A table of films with (110) faces that contain selenium with mean nearest-neighbour distance and surface energy

The mean nearest-neighbour distance and surface energy below are computed values. We got them with PET-OMat-S in UPET 0.3.1, for 10 films with (110) faces that contain selenium.

| crystal | crystal structure | film | mean nearest-neighbour distance (Å) | surface energy (J/m²) |
|---|---|---|---|---|
| MgPb2Te2Se(110) | I4mm | 6.3 Å | 2.8628 | 0.10 |
| NiCuSe2S2(110) | P2/m | 11.6 Å | 2.2828 | 0.17 |
| SnSeS(110) | I4_1md | 5.3 Å | 2.4668 | 0.22 |
| InSe(110) | rock salt | 4.2 Å | 2.7946 | 0.23 |
| AlGeAsSe(110) | P4/mmm | 13.7 Å | 2.6428 | 0.24 |
| Sn2SeS3(110) | Imm2 | 10.5 Å | 2.5754 | 0.26 |
| GaCuSe2(110) | I-42d | 3.9 Å | 2.3613 | 0.27 |
| PtSnSe4(110) | Imma | 10.9 Å | 2.5258 | 0.41 |
| HfPtSe2S2(110) | Imm2 | 15.8 Å | 2.4667 | 0.46 |
| Sc5As4Se(110) | I4/m | 18.1 Å | 2.6578 | 1.08 |

The mean nearest-neighbour distance doesn't tell you much about the surface energy here. They aren't related in any clear way. The mean nearest-neighbour distance of AlGeAsSe(110) is 2.6428 Å. For Sc5As4Se(110) it's 2.6578 Å. Almost the same. But the surface energy is 0.24 J/m² for one and 1.08 J/m² for the other. The surface energy runs from 0.10 J/m² for MgPb2Te2Se(110) up to 1.08 J/m² for Sc5As4Se(110).